Calculated maximum zone-centre phonon frequency without LO shift, minimum direct gap and minimum optical phonon frequency for crystals of two elements

Calculated maximum zone-centre phonon frequency without LO shift, minimum direct gap and minimum optical phonon frequency for 12 crystals of two elements. Method vdW-DF-C09, program SIESTA 5.4.2.

```json
[
  {"crystal": "Li2Te (antifluorite)", "max. phonon at Γ, no LO shift (cm⁻¹)": 319.3, "minimum direct gap (eV)": 3.181, "min. optical phonon at Γ (cm⁻¹)": 258.33},
  {"crystal": "Mg3P2 (P-3m1)", "max. phonon at Γ, no LO shift (cm⁻¹)": 342.9, "minimum direct gap (eV)": 1.748, "min. optical phonon at Γ (cm⁻¹)": 171.28},
  {"crystal": "CaTe (NiAs type)", "max. phonon at Γ, no LO shift (cm⁻¹)": 262.9, "minimum direct gap (eV)": 1.901, "min. optical phonon at Γ (cm⁻¹)": 91.74},
  {"crystal": "MgCl2 (Pnnm)", "max. phonon at Γ, no LO shift (cm⁻¹)": 332.9, "minimum direct gap (eV)": 4.861, "min. optical phonon at Γ (cm⁻¹)": 90.53},
  {"crystal": "BN (P-6m2)", "max. phonon at Γ, no LO shift (cm⁻¹)": 1399.5, "minimum direct gap (eV)": 4.167, "min. optical phonon at Γ (cm⁻¹)": 62.75},
  {"crystal": "CaCl2 (Pnnm)", "max. phonon at Γ, no LO shift (cm⁻¹)": 249.6, "minimum direct gap (eV)": 5.327, "min. optical phonon at Γ (cm⁻¹)": 57.86},
  {"crystal": "WTe2 (P6_3/mmc)", "max. phonon at Γ, no LO shift (cm⁻¹)": 247.8, "minimum direct gap (eV)": 1.022, "min. optical phonon at Γ (cm⁻¹)": 31.74},
  {"crystal": "WSe2 (P6_3/mmc)", "max. phonon at Γ, no LO shift (cm⁻¹)": 300.4, "minimum direct gap (eV)": 1.570, "min. optical phonon at Γ (cm⁻¹)": 29.01},
  {"crystal": "AuCl (P4_2/ncm)", "max. phonon at Γ, no LO shift (cm⁻¹)": 341.0, "minimum direct gap (eV)": 1.744, "min. optical phonon at Γ (cm⁻¹)": 25.32},
  {"crystal": "CdSb2 (Pna2_1)", "max. phonon at Γ, no LO shift (cm⁻¹)": 196.6, "minimum direct gap (eV)": 0.657, "min. optical phonon at Γ (cm⁻¹)": 23.49},
  {"crystal": "AuI (P4_2/ncm)", "max. phonon at Γ, no LO shift (cm⁻¹)": 208.7, "minimum direct gap (eV)": 1.233, "min. optical phonon at Γ (cm⁻¹)": 18.48},
  {"crystal": "WO3 (ReO3 type)", "max. phonon at Γ, no LO shift (cm⁻¹)": 590.7, "minimum direct gap (eV)": 1.557, "min. optical phonon at Γ (cm⁻¹)": -249.22}
]
```

The largest minimum direct gap belongs to CaCl2 (5.327 eV) and the smallest to CdSb2 (0.657 eV). Where the minimum direct gap is larger, the minimum optical phonon frequency is mostly higher too. CaCl2 and Mg3P2 go against the trend. Minimum direct gap: 5.327 eV and 1.748 eV. Minimum optical phonon frequency: 57.86 cm⁻¹ and 171.28 cm⁻¹, so the minimum optical phonon frequency of CaCl2 is lower. One more deviation concerns MgCl2 and Li2Te. Of the two, MgCl2 has the larger minimum direct gap, 4.861 eV to 3.181 eV. Its minimum optical phonon frequency (90.53 cm⁻¹) is nevertheless lower than that of Li2Te (258.33 cm⁻¹). Minimum direct gap is almost the same for WSe2 and WO3, 1.570 eV and 1.557 eV. Minimum optical phonon frequency differs clearly: 29.01 cm⁻¹ and -249.22 cm⁻¹. Crystals that contain chlorine: 3, mean minimum direct gap 3.977 eV. All others: mean 1.893 eV. Phonon table: frequencies listed as negative are imaginary. Any imaginary frequency means the structure is unstable in this form.